The table below gives calculated values of the band gap, effective hole mass, mean nearest-neighbour distance and in-plane Young's modulus for 8 single layers. All calculations used r2SCAN as implemented in the unnamed plane-wave code.

| crystal | band gap (eV) | hole mass (mₑ) | mean nearest-neighbour distance (Å) | in-plane Young's modulus (N/m) |
|---|---|---|---|---|
| Zr3SnS8 | 0.449 | 0.294 | 2.57 | 68.62 |
| TiS3 | 0.528 | 0.455 | 2.24 | 95.40 |
| SiSnSe2S2 | 0.565 | 0.442 | 2.44 | 82.54 |
| Si3SnSe4S4 | 0.626 | 0.401 | 2.41 | 92.20 |
| ZrTiS6 | 0.884 | 0.486 | 2.29 | 91.00 |
| SiSn3Se4S4 | 1.009 | 0.543 | 2.50 | 74.95 |
| HfSe2 | 1.030 | 0.199 | 2.68 | 73.55 |
| CrClO | 1.642 | 0.893 | 2.09 | 144.65 |

With few exceptions, the effective hole mass is smaller where the mean nearest-neighbour distance is larger. Exceptions do occur. SiSn3Se4S4 has a larger mean nearest-neighbour distance than TiS3 (2.50 Å against 2.24 Å), yet its effective hole mass is larger (0.543 mₑ against 0.455 mₑ). Among the crystals listed, the largest effective hole mass is found for CrClO, at 0.893 mₑ, while HfSe2 has the smallest, at 0.199 mₑ.